The ionisation energy, band gap and electron affinity shown for these 13 films that contain zinc come from PBE+D3 calculations run in GPAW 26.7.0. Relaxation of the crystal structures was done first, with PBEsol.

```
crystal,crystal structure,film,ionisation energy (eV),band gap (eV),electron affinity (eV)
ZnGeAsP(11-20),R3m,7.8 Å,5.0,0.4,4.6
ZnSnSbP(110),–,"9 Å, P at the surface",4.9,0.3,4.5
ZnSnP2(110),I-42d,7.9 Å,5.2,0.7,4.5
ZnSnSbAs(110),–,"9 Å, As at the surface",4.7,0.3,4.4
CdZnS2(11-20),P3m1,7.9 Å,6.2,2.2,4.0
Mg2ZnCdO4(11-20),P3m1,6.6 Å,5.8,1.8,4.0
ZnSiN2(11-20),P3m1,9.1 Å,5.1,1.1,4.0
ZnCl2(110),I-42d,9.7 Å,7.6,3.8,3.8
ZnSe(110),–,"12 Å, Se at the surface",5.6,1.8,3.8
HgZnTe2(11-20),P3m1,6.7 Å,5.3,1.6,3.7
Zn2TeSe(11-20),P3m1,8.3 Å,5.5,2.0,3.5
Zn2TeS(11-20),P3m1,8.1 Å,5.5,2.0,3.4
ZnS(11-20),wurtzite,3.8 Å,6.3,3.4,2.9
```

ZnGeAsP(11-20) has the largest electron affinity in the table (4.6 eV). The smallest belongs to ZnS(11-20) (2.9 eV). In most cases, a crystal with a larger band gap has a smaller electron affinity. CdZnS2(11-20) has a larger band gap than HgZnTe2(11-20) (2.2 eV against 1.6 eV). Its electron affinity, at 4.0 eV, is nevertheless larger than the 3.7 eV of HgZnTe2(11-20). The 3 crystals that contain phosphorus have a mean electron affinity of 4.5 eV. The others average 3.8 eV.